This table contains 10 point defects in crystals that contain palladium with their outward shift of the neighbours, defect formation energy and maximum shift of a host atom, calculated with PET-MAD-S 1.6 in UPET.

| crystal | crystal structure | defect | mean outward shift of neighbours (Å) | defect formation energy (eV) | max. shift of a host atom (Å) |
|---|---|---|---|---|---|
| Sr2Pd4SbAs2P | P4mm | As-on-Pd antisite (next to 2 As and 2 P), cell of 30 atoms | 0.208 | 1.852 | 0.47 |
| SrPd2AsP | I4mm | As-on-P antisite, cell of 25 atoms | 0.136 | 0.130 | 0.15 |
| La2CdPd2 | P4/mbm | Cd-on-Pd antisite, cell of 30 atoms | 0.089 | 1.264 | 0.16 |
| Li2InPd | F-43m | In-on-Li antisite (next to 4 In and 4 Li), cell of 32 atoms | 0.085 | 0.475 | 0.10 |
| Pd6Si2Ge | P3 | Si vacancy (site 1 of 2), cell of 26 atoms | 0.065 | 2.201 | 0.27 |
| PdPtSi2 | Pmn2_1 | Si vacancy (site 2 of 2), +1.6% biaxial strain in the (001) plane, cell of 31 atoms | 0.035 | 1.063 | 0.14 |
| PdPt3Si4 | Pm | Si vacancy (site 2 of 4), cell of 31 atoms | 0.018 | 0.862 | 0.15 |
| HfPdSi | Pnma | Hf vacancy, cell of 23 atoms | −0.022 | 3.765 | 0.08 |
| Ag6AuPd | P4/mmm | Pd-on-Au antisite, cell of 32 atoms | −0.025 | −0.032 | 0.03 |
| CaNbPd6 | P4/mmm | Pd vacancy (next to 4 Nb and 8 Pd), cell of 31 atoms | −0.059 | 2.149 | 0.08 |

Outward shift of the neighbours: maximum 0.208 Å for the As-on-Pd antisite in Sr2Pd4SbAs2P, minimum −0.059 Å for the Pd vacancy in CaNbPd6. A larger outward shift of the neighbours mostly goes with a larger maximum shift of a host atom. The tendency does not hold for the As-on-P antisite in SrPd2AsP compared with the Si vacancy in Pd6Si2Ge. Although the As-on-P antisite in SrPd2AsP has the larger outward shift of the neighbours (0.136 Å, against 0.065 Å for the Si vacancy in Pd6Si2Ge), its maximum shift of a host atom of 0.15 Å is smaller than the 0.27 Å of the Si vacancy in Pd6Si2Ge. A further exception is the In-on-Li antisite in Li2InPd, which has the larger outward shift of the neighbours (0.085 Å against 0.018 Å for the Si vacancy in PdPt3Si4), yet its maximum shift of a host atom is smaller than that of the Si vacancy in PdPt3Si4 (0.10 Å against 0.15 Å). Neutral defects only. Atoms added or removed are exchanged with the pure elements.